A comparison of crystals that contain nitrogen by density, maximum zone-centre phonon frequency without LO shift and minimum optical phonon frequency

I used MACE with MACE-MPA-0 to calculate the density, maximum zone-centre phonon frequency without LO shift and minimum optical phonon frequency for 6 crystals that contain nitrogen. The table gives the values I obtained. The mean atomic mass follows from the formula of each crystal and was not obtained from the calculations.

\begin{tabular}{lrrrrr}
\hline
crystal & structure & density (g/cm³) & max. phonon at Γ, no LO shift (cm⁻¹) & min. optical phonon at Γ (cm⁻¹) & mean atomic mass (u) \\
\hline
InB5Sb4N2 & P3m1 & 5.68 & 900.17 & -359 & 56.99 \\
YAl2GaN4 & I4/mmm & 5.13 & 716.97 & -282 & 33.58 \\
ZrRu2N3 & Immm & 8.80 & 341.77 & -171 & 55.90 \\
HfTiNb2N4 & P2/m & 8.98 & 547.67 & -75 & 58.52 \\
HfV3N4 & I4/mmm & 8.42 & 550.75 & -72 & 48.42 \\
Li3N & ReO3 type & 0.99 & 662.69 & 224 & 8.71 \\
\hline
\end{tabular}

The maximum zone-centre phonon frequency without LO shift ranges from 341.77 cm⁻¹ for ZrRu2N3 to 900.17 cm⁻¹ for InB5Sb4N2. When I compared the density with the maximum zone-centre phonon frequency without LO shift, a higher density was most of the time linked to a lower maximum zone-centre phonon frequency without LO shift. For InB5Sb4N2 and Li3N, the relation is reversed. The density of InB5Sb4N2 is higher (5.68 g/cm³ against 0.99 g/cm³), but its maximum zone-centre phonon frequency without LO shift is higher (900.17 cm⁻¹ against 662.69 cm⁻¹).

Where the table gives a negative phonon frequency, the frequency is really imaginary. I take this to mean that the structure is not stable in this form. Not all of these crystals are necessarily possible to make, and calculations like mine cannot show which are. Some exist only on paper.